Computed values for films that contain arsenic: surface energy, ionisation energy, electron affinity and minimum direct gap

Calculations with PBEsol, performed in the unnamed code, provide the surface energy, ionisation energy, electron affinity and minimum direct gap of 12 films that contain arsenic, which are shown in the table.

```
crystal,crystal structure,film,surface energy (J/m²),ionisation energy (eV),electron affinity (eV),minimum direct gap (eV)
AlGa3As2P2(010),Cm,3.9 Å,0.7,5.501,3.792,1.899
Ag3AsS4(100),Pmn2_1,11.6 Å,0.3,5.625,4.730,0.895
InAs(10-10),wurtzite,14.9 Å,0.5,4.861,4.452,0.409
Ba2ZnAsN(010),P2_1/m,6.2 Å,0.9,3.086,2.836,0.360
RhAsTe(001),P2_13,6.2 Å,1.0,4.862,4.550,0.349
Al2CuAsSe2(100),I-4m2,3.9 Å,0.5,4.937,4.038,0.899
In5As3P2(11-20),R3m,6.4 Å,0.6,5.034,4.592,0.753
Ga2InAs3(100),Imm2,8.2 Å,0.6,4.946,3.959,1.097
In3AsP2(11-20),P3m1,6.3 Å,0.7,5.114,4.628,0.808
Zn6As3BrCl2(10-10),P31m,18.5 Å,0.1,4.675,4.453,0.225
AlAuAsBr(010),Cc,13.7 Å,0.3,5.299,3.523,1.776
GaInAs2(11-20),R3m,8.3 Å,0.6,4.965,3.941,1.025
```

A higher ionisation energy usually goes together with a larger minimum direct gap in this table. Not every pair follows this rule. With 5.625 eV against 4.946 eV, Ag3AsS4(100) has a higher ionisation energy than Ga2InAs3(100), but its minimum direct gap is smaller: 0.895 eV compared with 1.097 eV.

The ionisation energy ranges from 3.086 eV for Ba2ZnAsN(010) to 5.625 eV for Ag3AsS4(100). A similar ionisation energy does not guarantee a similar minimum direct gap. For RhAsTe(001) the two values are 4.862 eV and 0.349 eV, and for Ga2InAs3(100) they are 4.946 eV and 1.097 eV.